The formation energy, Young's modulus, volume per atom and bulk modulus of crystals of space group Pnma

Below are 12 crystals of space group Pnma with their formation energy, Young's modulus, volume per atom and bulk modulus. Every value comes from a MACE-MPA-0 calculation in MACE.

```
crystal,formation energy (eV/atom),Young's modulus (GPa),volume per atom (Å³),bulk modulus (GPa)
CdAl2O4,-2.4939,145,10.8,156.09
MgHfO3,-3.2784,238,11.5,170.57
Ga2SiO5,-2.3465,156,11.7,125.45
BaGaBO4,-2.5548,108,13.1,97.82
CuBiO2,-0.8474,50,15.0,78.47
TiTaSi,-0.5852,242,16.1,175.86
SrCaO2,-2.8752,104,16.3,83.77
NbGe2,-0.2856,242,17.2,162.51
HfNbSi,-0.7192,234,17.6,169.02
CaOsS3,-0.7543,84,18.5,74.37
CuPSe,-0.1302,49,19.7,53.68
MnAsS,-0.2575,26,20.8,27.50
```

MnAsS has the largest volume per atom in the table, 20.8 Å³, and CdAl2O4 has the smallest, at 10.8 Å³. The volume per atom and the formation energy tend to rise together: a larger volume per atom usually comes with a higher formation energy.

The tendency does not hold for SrCaO2 and Ga2SiO5. The volume per atom of SrCaO2 is larger (16.3 Å³ against 11.7 Å³), but its formation energy is lower (-2.8752 eV/atom against -2.3465 eV/atom). The volume per atom hardly separates TiTaSi from SrCaO2 (16.1 Å³ against 16.3 Å³). Their formation energies, -0.5852 eV/atom and -2.8752 eV/atom, differ clearly. A mean volume per atom of 13.1 Å³ holds for the 6 crystals that contain oxygen, against 18.3 Å³ for the rest.